Lattice parameter a, bulk modulus, formation energy and shear modulus across a set of crystals of space group Pmmm that contain boron

We have now calculated the lattice parameter a, bulk modulus, formation energy and shear modulus for 8 crystals of space group Pmmm that contain boron, using PET-OMat-S in UPET 0.3.1, and the results are collected in the table.

```json
[
  {"crystal": "ZrAlB4", "a (Å)": 3.12, "bulk modulus (GPa)": 187.2, "formation energy (eV/atom)": -0.44, "shear modulus (GPa)": 126.6},
  {"crystal": "MnMoB4", "a (Å)": 3.04, "bulk modulus (GPa)": 250.8, "formation energy (eV/atom)": -0.27, "shear modulus (GPa)": 133.1},
  {"crystal": "HfAlB4", "a (Å)": 3.10, "bulk modulus (GPa)": 199.4, "formation energy (eV/atom)": -0.45, "shear modulus (GPa)": 137.5},
  {"crystal": "TaMnB4", "a (Å)": 3.05, "bulk modulus (GPa)": 262.1, "formation energy (eV/atom)": -0.44, "shear modulus (GPa)": 148.6},
  {"crystal": "MnCrB4", "a (Å)": 2.93, "bulk modulus (GPa)": 248.1, "formation energy (eV/atom)": -0.31, "shear modulus (GPa)": 166.1},
  {"crystal": "Zr2MnMoB8", "a (Å)": 3.10, "bulk modulus (GPa)": 248.3, "formation energy (eV/atom)": -0.61, "shear modulus (GPa)": 189.9},
  {"crystal": "Zr2TiMoB8", "a (Å)": 3.11, "bulk modulus (GPa)": 249.1, "formation energy (eV/atom)": -0.84, "shear modulus (GPa)": 210.3},
  {"crystal": "Ti2TaNbB8", "a (Å)": 3.07, "bulk modulus (GPa)": 267.0, "formation energy (eV/atom)": -0.88, "shear modulus (GPa)": 226.6}
]
```

None of the other crystals reaches the shear modulus of Ti2TaNbB8, which is 226.6 GPa, and none goes below that of ZrAlB4, which is 126.6 GPa. Where the shear modulus is higher, the formation energy is usually lower. The trend does not hold for MnCrB4 compared with HfAlB4. With 166.1 GPa against 137.5 GPa, MnCrB4 has the higher shear modulus, but its formation energy of -0.31 eV/atom is higher than that of HfAlB4, which is -0.45 eV/atom.